Here are 10 crystals that contain lead. Their Poisson's ratio and shear modulus were calculated with PBE+D3(BJ) in the unnamed plane-wave code.

```
crystal  structure  Poisson's ratio  shear modulus (GPa)
ZnPbI4        R-3m             0.35                    5
CdPbI4        R-3m             0.30                    7
CdPbI4        P3m1             0.30                    7
MnPbI4        R-3m             0.28                    8
PtPb2        P-3m1             0.38                   14
SiPbS4       P-4m2             0.28                   15
GePbF8        C2/m             0.18                   27
SnPbO3        Cmcm             0.29                   47
PbGeO3        Cmcm             0.25                   65
SiPbO3        Cmcm             0.25                   76
```

The highest shear modulus belongs to SiPbO3 (76 GPa) and the lowest to ZnPbI4 (5 GPa). Where the Poisson's ratio is higher, the shear modulus is mostly lower. PtPb2 and CdPbI4 (R-3m) go against this: PtPb2 has the higher Poisson's ratio (0.38 vs 0.30), yet its shear modulus is higher (14 GPa vs 7 GPa). Split the table: the 3 crystals that contain oxygen average 63 GPa in shear modulus, the others 12 GPa.